This table holds the calculated effective electron mass, effective hole mass and band gap of 9 crystals of two elements. The calculations were done in GPAW 26.7.0 at the PBEsol level. All calculations start from structures relaxed beforehand with r2SCAN. The column with the mean atomic mass needs no calculation, since the formula alone determines it.

| crystal | structure | mean atomic mass (u) | electron mass (mₑ) | hole mass (mₑ) | band gap (eV) |
|---|---|---|---|---|---|
| CaCl2 | rutile | 36.99 | 0.919 | 2.11 | 5.221 |
| Y2O3 | P-3m1 | 45.16 | 0.785 | 0.87 | 4.108 |
| MgTe | zinc blende | 75.95 | 0.169 | 0.43 | 2.205 |
| ZnS | P6_3mc | 48.72 | 0.166 | 0.38 | 2.041 |
| Sn3P4 | P-43m | 68.58 | 0.323 | 0.40 | 0.851 |
| CuI | zinc blende | 95.22 | 0.123 | 0.38 | 0.757 |
| Ge7C5 | R3 | 47.37 | 0.322 | 0.28 | 0.501 |
| Si3P4 | P-43m | 29.74 | 0.377 | 0.30 | 0.325 |
| Si5Ge7 | R3 | 54.07 | 0.270 | 0.15 | 0.303 |

Crystals with a larger effective hole mass mostly have a larger band gap as well. This does not hold for Sn3P4 and ZnS. The effective hole mass of Sn3P4 is larger (0.40 mₑ against 0.38 mₑ), but its band gap of 0.851 eV is smaller than the 2.041 eV of ZnS. Of all crystals here, Si5Ge7 comes out with the smallest effective hole mass, 0.15 mₑ. At the other end is CaCl2, with 2.11 mₑ.